### Formation energy and band gap of crystals that contain magnesium from calculation

For 9 crystals that contain magnesium, the following table gives the formation energy and band gap. These values come from calculations with PBE, carried out in CP2K. The mean atomic mass requires no calculation of the crystal at all, since it follows from the formula.

| crystal | formation energy (eV/atom) | band gap (eV) | mean atomic mass (u) |
|---|---|---|---|
| Mg7V (Fm-3m) | 0.175 | 0.0 | 28 |
| Mg3Pd3As4 (P-43m) | -0.270 | 0.0 | 69 |
| MgCu2SiS4 (P-3m1) | -0.353 | 0.0 | 38 |
| MgSn3PbTe2Se3 (Cm) | -0.494 | 0.3 | 108 |
| MgSn2Pb2Te2Se3 (Cm) | -0.517 | 0.4 | 117 |
| MgZrIr6Si4 (P6/mmm) | -0.517 | 0.0 | 115 |
| Y2MgSnS6 (P-6m2) | -1.250 | 0.0 | 51 |
| Mg2ZnCdSn4O12 (Pm) | -1.582 | 1.3 | 45 |
| MgO (zinc blende) | -2.432 | 3.1 | 20 |

The table suggests that the formation energy runs against the band gap, so that a larger band gap generally goes along with a lower formation energy. A counterexample is provided by MgSn3PbTe2Se3, whose band gap of 0.3 eV is larger than the 0.0 eV of Y2MgSnS6, while its formation energy (-0.494 eV/atom) is nevertheless higher than the -1.250 eV/atom of Y2MgSnS6. The formation energy ranges from -2.432 eV/atom for MgO up to 0.175 eV/atom for Mg7V, so these two crystals mark the lowest and the highest formation energy in the table.

A calculation of this sort does not establish that a crystal can be made, and some of the crystals considered here exist only on paper.